# Maximum shift of a host atom and defect formation energy across arsenic interstitials

The maximum shift of a host atom and defect formation energy in this table come from PBE calculations in VASP and cover 15 arsenic interstitials.

| crystal | crystal structure | defect | max. shift of a host atom (Å) | defect formation energy (eV) |
|---|---|---|---|---|
| AlIn3As4 | R3m | As interstitial, cell of 33 atoms | 1.36 | 2.272 |
| AlGaSbAs | R3m | As interstitial, cell of 29 atoms | 1.40 | 2.292 |
| Ag3As | P6_3/mmc | As interstitial, cell of 25 atoms | 0.72 | 1.276 |
| In4Sb3As | P-43m | As interstitial, cell of 33 atoms | 1.35 | 1.851 |
| In2SbAs | P-4m2 | As interstitial, cell of 33 atoms | 1.29 | 1.840 |
| GaIn3As3P | Amm2 | As interstitial, cell of 33 atoms | 1.42 | 2.424 |
| GaInAsN | R3m | As interstitial, cell of 29 atoms | 0.96 | 2.623 |
| Ga3As2P | P3m1 | As interstitial, cell of 37 atoms | 1.44 | 3.042 |
| AlGa3As3P | Amm2 | As interstitial, cell of 33 atoms | 1.23 | 3.237 |
| Al4SbAs2P | Pm | As interstitial, cell of 33 atoms | 0.85 | 2.541 |
| SbAs4 | C2/m | As interstitial, cell of 31 atoms | 1.27 | 2.088 |
| Al2Ga4SbAs5 | P3m1 | As interstitial, cell of 37 atoms | 1.72 | 1.991 |
| BAs | zinc blende | As interstitial, cell of 55 atoms | 0.84 | 8.408 |
| NaMgAs | P4/nmm | As interstitial, −2.4% biaxial strain in the (001) plane, cell of 25 atoms | 0.94 | 1.969 |
| Ga2AsN | P3m1 | As interstitial, cell of 33 atoms | 2.17 | 2.797 |

Maximum shift of a host atom ranges from 0.72 Å for the As interstitial in Ag3As up to 2.17 Å for the As interstitial in Ga2AsN. I see no clear relation between defect formation energy and maximum shift of a host atom in this table. The defect formation energy hardly separates the As interstitial in Al2Ga4SbAs5 (1.991 eV) from the As interstitial in NaMgAs (1.969 eV). The maximum shift of a host atom does: 1.72 Å against 0.94 Å. For the crystals that contain gallium, 7 in all, the maximum shift of a host atom averages 1.48 Å. For the remaining ones it averages 1.08 Å. All defects here are neutral. Their energies refer to exchanging atoms with the pure elements.